Each row of the table is one of 11 point defects in crystals that contain tantalum. The columns give the distance to the site's neighbours and change in volume per atom. All entries were obtained with HSE06 in the unnamed code.

<table>
<tr><th>crystal</th><th>crystal structure</th><th>defect</th><th>mean distance to neighbours (Å)</th><th>change in volume (%)</th></tr>
<tr><td>MgTa2O6</td><td>P4_2/mnm</td><td>Se-doped, cell of 36 atoms</td><td>2.46</td><td>3.970</td></tr>
<tr><td>Ba3SrTa2O9</td><td>P6_3/m</td><td>S-doped, cell of 30 atoms</td><td>2.66</td><td>1.668</td></tr>
<tr><td>TaAl3</td><td>I4/mmm</td><td>11.1% Zr</td><td>2.85</td><td>1.134</td></tr>
<tr><td>Ta</td><td>bcc</td><td>1.85% Y</td><td>3.05</td><td>1.119</td></tr>
<tr><td>TaAs</td><td>I4_1md</td><td>Zr-doped, cell of 36 atoms</td><td>2.65</td><td>0.831</td></tr>
<tr><td>YTaO4</td><td>P2/c</td><td>Sc-doped, cell of 24 atoms</td><td>2.38</td><td>0.526</td></tr>
<tr><td>Ta3S5</td><td>P1</td><td>5% Cl</td><td>2.53</td><td>0.189</td></tr>
<tr><td>Ta4AlC3</td><td>P6_3/mmc</td><td>4.17% Ti</td><td>2.19</td><td>−0.479</td></tr>
<tr><td>LiTaO3</td><td>R3c</td><td>V-doped, cell of 70 atoms</td><td>1.92</td><td>−0.593</td></tr>
<tr><td>TaC</td><td>rock salt</td><td>6.25% Al</td><td>2.17</td><td>−0.722</td></tr>
<tr><td>TaV2</td><td>cubic Laves</td><td>Mn-doped, cell of 24 atoms</td><td>2.42</td><td>−0.835</td></tr>
</table>

The distance to the site's neighbours and the change in volume per atom tend to rise together. This holds for most, though not necessarily all, entries. Ta with 1.85% Y does not fit this pattern when set beside Se-doped MgTa2O6. Its distance to the site's neighbours is larger, 3.05 Å against 2.46 Å. Its change in volume per atom is smaller, 1.119 % against 3.970 %. The distance to the site's neighbours is almost equal for Se-doped MgTa2O6 and Mn-doped TaV2, at 2.46 Å and 2.42 Å. The change in volume per atom is not. It is 3.970 % for Se-doped MgTa2O6 and −0.835 % for Mn-doped TaV2. The distance to the site's neighbours ranges from 1.92 Å for V-doped LiTaO3 to 3.05 Å for Ta with 1.85% Y.